The table lists formation energy and mean nearest-neighbour distance for 11 crystals that contain indium. All values were calculated with SevenNet-l3i5 in SevenNet.

| crystal | structure | formation energy (eV/atom) | mean nearest-neighbour distance (Å) |
|---|---|---|---|
| Sr5AlIn4 | P4/mmm | -0.354 | 3.4942 |
| In6Br5Cl | C2/m | -0.713 | 3.3120 |
| GaInBiAs | P3m1 | -0.033 | 2.7070 |
| Nb6AlIn | Pm-3 | -0.086 | 2.6378 |
| Ga2In3As5 | Imm2 | -0.271 | 2.5599 |
| AlGaInAs3 | P3m1 | -0.340 | 2.5169 |
| Al2GaInSbP3 | P1 | -0.362 | 2.4399 |
| YSc2In2N5 | Cmcm | -0.959 | 2.2963 |
| ScAlIn2N4 | Cm | -0.692 | 2.0134 |
| LuAl2InO6 | P4/mmm | -2.494 | 1.9941 |
| AlInCu2F8 | Immm | -2.309 | 1.9496 |

Sorting by mean nearest-neighbour distance roughly sorts by formation energy too. The crystals with a larger mean nearest-neighbour distance mostly show a higher formation energy. The trend fails for In6Br5Cl and AlGaInAs3. By mean nearest-neighbour distance, In6Br5Cl is ahead: 3.3120 Å against 2.5169 Å. By formation energy, the result is lower for In6Br5Cl: -0.713 eV/atom against -0.340 eV/atom. A mean formation energy of -0.252 eV/atom holds for the 4 crystals that contain gallium. The remaining ones average -1.087 eV/atom.